**Crystals of space group Pmm2 compared by densities of states near the Fermi level**

We calculated the densities of states near the Fermi level for 14 crystals of space group Pmm2, using LDA (VWN) in FLEUR, and collected the results in the table that follows. The geometries used here come from an earlier relaxation with PBE. We didn't calculate the mean atomic mass. You can read it off the chemical formula.

```
crystal      DOS within 0.2 eV of the Fermi level (states/eV per atom)  mean atomic mass (u)
WMoSiN                                                           0.424                    80
YHf2V                                                            1.195                   124
MgCuPCl                                                          0.263                    39
Cu3Ag3Sn2                                                        0.285                    94
Zr2HfTiSi4                                                       0.453                    65
Zr2TiNbSi4                                                       0.534                    54
Zr2TiTaSi4                                                       0.539                    65
MnAuIr2                                                          1.031                   159
In3Cu2Ag2Sn                                                      0.328                   101
Zr2TiVSi4                                                        0.588                    49
Ni3Ag3Sn2                                                        0.666                    92
CuAg2Sn                                                          0.279                    99
Ti2VMoSi4                                                        0.602                    44
In3Cu2Au2Sn                                                      0.334                   123
```

Of all the crystals here, the density of states near the Fermi level is highest for YHf2V (1.195 states/eV per atom) and lowest for MgCuPCl (0.263 states/eV per atom). Sorting by mean atomic mass leaves the densities of states near the Fermi level scattered, so for this set there is no clear link between them. YHf2V and In3Cu2Au2Sn have nearly the same mean atomic mass, 124 u and 123 u, yet their densities of states near the Fermi level are clearly apart, at 1.195 states/eV per atom and 0.334 states/eV per atom.